### Mean nearest-neighbour distance, work function and density of states near the Fermi level of films that contain aluminium

Here we report the mean nearest-neighbour distance, work function and density of states near the Fermi level for 17 films that contain aluminium, all calculated with r2SCAN using the unnamed code.

\begin{tabular}{lrrrrr}
\hline
crystal & crystal structure & film & mean nearest-neighbour distance (Å) & work function (eV) & DOS within 0.2 eV of the Fermi level (states/eV per atom) \\
\hline
CrAl(001) & P4/nmm & 11.6 Å & 2.491 & 3.349 & 0.344 \\
Al2CoRu(110) & Heusler & 4.2 Å & 2.476 & 4.805 & 1.135 \\
Al2Cu(110) & antifluorite & 16.4 Å & 2.475 & 4.615 & 0.308 \\
TiAl3(100) & I4/mmm & 5.8 Å & 2.741 & 4.487 & 0.575 \\
Al5W(10-10) & P6\_322 & 8.5 Å & 2.654 & 4.217 & 0.455 \\
TiTaAl4(010) & Amm2 & 9.7 Å & 2.731 & 4.331 & 0.482 \\
AlWO4(010) & P2\_1/c & 9.0 Å & 1.842 & 4.777 & 0.399 \\
Al3CoRhRu(010) & Amm2 & 6.2 Å & 2.497 & 4.769 & 0.633 \\
ThLuAl6(11-20) & P-6m2 & 15.7 Å & 2.800 & 3.785 & 0.414 \\
Ba5SrAl4Si4(010) & – & 10 Å, Sr at the surface & 2.876 & 2.876 & 0.598 \\
NbAl5(10-10) & P6\_322 & 13.0 Å & 2.733 & 3.946 & 0.406 \\
TaAlCo2(110) & Heusler & 8.3 Å & 2.489 & 4.640 & 0.564 \\
Al5CoRu4(110) & P4/mmm & 4.2 Å & 2.502 & 4.701 & 0.704 \\
AlCu(100) & C2/m & 7.6 Å & 2.541 & 4.597 & 0.415 \\
Al2NiCu(110) & P4/mmm & 4.1 Å & 2.462 & 4.737 & 0.340 \\
Al4Cu3(100) & C2/m & 13.0 Å & 2.567 & 4.381 & 0.324 \\
MgAl2Cu(001) & Cmcm & 14.1 Å & 2.525 & 4.335 & 0.348 \\
\hline
\end{tabular}

A larger mean nearest-neighbour distance generally goes with a smaller work function in this table. TiAl3(100) and CrAl(001) run against this tendency: TiAl3(100) has the larger mean nearest-neighbour distance (2.741 Å against 2.491 Å), yet its work function is larger (4.487 eV against 3.349 eV). The mean nearest-neighbour distance of Al3CoRhRu(010) (2.497 Å) is larger than that of Al2Cu(110) (2.475 Å), and still the work function of Al3CoRhRu(010), 4.769 eV, is larger than the 4.615 eV of Al2Cu(110). This pair also runs against the tendency.